Here are 14 crystals that contain sulfur with their minimum direct gap, volume per atom and density. The values come from r2SCAN calculations run in VASP.

```
crystal	structure	minimum direct gap (eV)	volume per atom (Å³)	density (g/cm³)
Ba4Te3S	Pm-3m	2.1	41.57	4.81
Pb4TeSe2S	C2/m	0.8	30.00	7.93
Mg2TeS	P-4m2	2.3	27.66	3.13
Cd4Hg2SeS5	P3m1	0.3	26.29	5.74
SnPb3S4	C2/m	0.4	26.14	6.90
Ga2TeS2	I4_1md	2.6	25.97	4.23
GaIn3S4	I-42m	0.4	24.55	4.59
MgAg2SnS4	Ama2	0.8	23.86	4.24
Li2Ga2TeS3	C2	3.0	22.15	3.53
Zn5Se2S3	R3m	2.0	20.80	4.64
AlAgS2	R-3m	2.6	19.58	4.22
ZnS	P6_3mc	2.8	19.56	4.14
AlGaS3	C2/m	2.2	18.91	3.39
Zn2SeS	P-6m2	1.5	17.67	5.68
```

Li2Ga2TeS3 has the largest minimum direct gap in the table (3.0 eV), and Cd4Hg2SeS5 has the smallest minimum direct gap (0.3 eV). There is a general tendency for the minimum direct gap to be smaller where the density is higher, with some exceptions. Ba4Te3S doesn't fit that tendency. Its density is higher than that of MgAg2SnS4 (4.81 g/cm³ against 4.24 g/cm³), yet its minimum direct gap is larger (2.1 eV against 0.8 eV). Compare MgAg2SnS4 (density 4.24 g/cm³, minimum direct gap 0.8 eV) with AlAgS2 (density 4.22 g/cm³, minimum direct gap 2.6 eV): close in the first, clearly apart in the second.